Surface energy, ionisation energy and mean nearest-neighbour distance of films with (11-20) faces that contain oxygen

The following table holds calculated surface energy, ionisation energy and mean nearest-neighbour distance for 16 films with (11-20) faces that contain oxygen. We run all calculations with PBE in VASP.

```
crystal           crystal structure    film  surface energy (J/m²)  ionisation energy (eV)  mean nearest-neighbour distance (Å)
Li2TaSbO6(11-20)                R-3  10.4 Å                    1.2                   7.103                               1.9416
MgSiO3(11-20)                   R3c   7.3 Å                    1.0                   6.648                               1.7319
KBrO3(11-20)                    R3m   9.1 Å                    0.1                   6.538                               1.9135
ScAlO3(11-20)                   R3c   5.1 Å                    1.3                   6.402                               1.8801
YAlO3(11-20)                   R-3c   8.0 Å                    1.2                   6.367                               1.9454
ZnO(11-20)                 wurtzite   8.2 Å                    0.9                   6.084                               1.9468
La2ScAlO6(11-20)                R-3   5.6 Å                    0.9                   5.702                               1.9929
LiAlO2(11-20)                  R-3m   7.0 Å                    2.0                   5.665                               1.8786
MgZnO2(11-20)                   R3m   6.5 Å                    1.1                   5.575                               1.9221
ScZnInO4(11-20)                 R3m   5.2 Å                    1.0                   5.383                               1.9839
AlInCu2O4(11-20)              P-3m1   4.7 Å                    0.8                   4.603                               1.8715
RhAgO2(11-20)                  R-3m   6.2 Å                    1.2                   4.452                               2.0339
Mg3ZnO4(11-20)                 R-3m   4.5 Å                    2.1                   4.318                               2.0559
Mg3SeO2(11-20)                P-3m1   8.3 Å                    0.5                   4.067                               2.1521
BaHgO2(11-20)                  R-3m   6.3 Å                    0.4                   3.873                               2.1450
NaCoO2(11-20)                  R-3m   5.9 Å                    1.5                   3.423                               1.9814
```

Mg3ZnO4(11-20) shows the highest surface energy in the table, at 2.1 J/m², while KBrO3(11-20) has the lowest, at 0.1 J/m². We find no clear link between mean nearest-neighbour distance and surface energy in these data. Compare KBrO3(11-20) and MgZnO2(11-20): almost equal in mean nearest-neighbour distance (1.9135 Å, 1.9221 Å), they part clearly in surface energy (0.1 J/m², 1.1 J/m²).